Calculated formation energy, band gap and mean nearest-neighbour distance of crystals that contain beryllium

Listed here are 12 crystals that contain beryllium with their formation energy, band gap and mean nearest-neighbour distance. The values come from calculations with HSE06, run in VASP.

```
crystal,structure,formation energy (eV/atom),band gap (eV),mean nearest-neighbour distance (Å)
Be2SiGeAs2P2,P1,-0.34,1.4,2.2171
Be2SiGeAs4,I-4,-0.29,1.3,2.2844
MnBe3Se4,P-43m,-0.90,2.7,2.2953
ZnBeSe2,I-42d,-0.89,3.6,2.2959
ZnBeGeSnP4,Aem2,-0.22,1.2,2.2964
BeCu2GeTeSe3,P1,-0.44,1.2,2.3310
Be2SiSnSbAs3,P1,-0.19,0.9,2.3359
BeCu2GeTe2Se2,C2,-0.38,0.9,2.3731
NaBeP,P6_3/mmc,-0.53,2.2,2.4282
Be2SiSnSb4,I-4,0.00,0.5,2.5068
NaBeAs,P6_3/mmc,-0.50,2.0,2.5101
MgBeCd2Te4,P3m1,-0.60,2.1,2.6789
```

Crystals with a higher formation energy tend to have a smaller band gap. Against the trend, Be2SiGeAs2P2 combines a higher formation energy than BeCu2GeTeSe3 (-0.34 eV/atom versus -0.44 eV/atom) with a larger band gap (1.4 eV versus 1.2 eV). Likewise, Be2SiGeAs4 has a higher formation energy than BeCu2GeTe2Se2 (-0.29 eV/atom compared with -0.38 eV/atom), while its band gap is larger, at 1.3 eV against 0.9 eV.